Calculated density and formation energy of crystals of three elements

The following table summarises calculated density and formation energy for 15 crystals of three elements, obtained with revPBE in SIESTA 5.4.2. The column for the mean atomic mass requires no calculation, as its values are determined by the chemical formula alone.

```
crystal                    density (g/cm³)  formation energy (eV/atom)  mean atomic mass (u)
MgSiO3 (C2/m)                        3.452                       -2.40                  20.1
ScTaO4 (Cmc2_1)                      6.052                       -3.09                  48.3
Zn2CdPb (F-43m)                      8.172                        0.26                 112.6
TaRuC2 (P-6)                        11.039                        0.36                  76.5
Ni4RuSi10 (R-3m)                     4.855                       -0.29                  41.1
Ta4Co7Cu (C2/m)                     12.740                       -0.13                 100.0
YAl2Ru3 (P6/mmm)                     7.110                       -0.38                  74.3
YRu3Si2 (P6/mmm)                     7.535                       -0.63                  74.7
ZnCd3O4 (Pm-3m)                      7.325                       -0.99                  58.3
ScGaN2 (P3m1)                        4.385                       -1.10                  35.7
Ni5CuSb2 (Amm2)                      9.022                        0.00                  75.1
HfTaC2 (R-3m)                       13.335                       -0.88                  95.9
Sr3V2O7 (I4/mmm)                     5.130                       -2.76                  39.7
ScGaO3 (cubic perovskite)            3.921                       -1.49                  32.5
TaCrC2 (P-6)                         9.904                        0.09                  64.2
```

The density ranges from 3.452 g/cm³ for MgSiO3 to 13.335 g/cm³ for HfTaC2. Sorting the crystals by mean atomic mass reveals a general tendency for the density to be higher where the mean atomic mass is higher. A counterexample is provided by Zn2CdPb, whose mean atomic mass of 112.6 u is higher than the 76.5 u of TaRuC2, while its density of 8.172 g/cm³ is lower than that of TaRuC2, which is 11.039 g/cm³. Why is Zn2CdPb less dense than TaRuC2, when its atoms are heavier? The explanation lies in the volumes: each atom of Zn2CdPb occupies 22.88 Å³, each atom of TaRuC2 only 11.51 Å³, and since density is mean atomic mass over volume per atom, this difference decides the outcome. YRu3Si2 and TaCrC2 also go against the tendency. Although the mean atomic mass of YRu3Si2 is higher (74.7 u compared with 64.2 u for TaCrC2), its density of 7.535 g/cm³ is lower than the 9.904 g/cm³ found for TaCrC2. Density is the mean atomic mass divided by the volume per atom. For YRu3Si2 the mean atomic mass is higher than for TaCrC2, but the volume per atom is larger still in proportion, 16.47 Å³ against 10.77 Å³. This is why YRu3Si2 is the less dense crystal. Taking the 3 crystals that contain carbon as one group, their mean density comes to 11.426 g/cm³, against 6.642 g/cm³ for all other crystals in the table.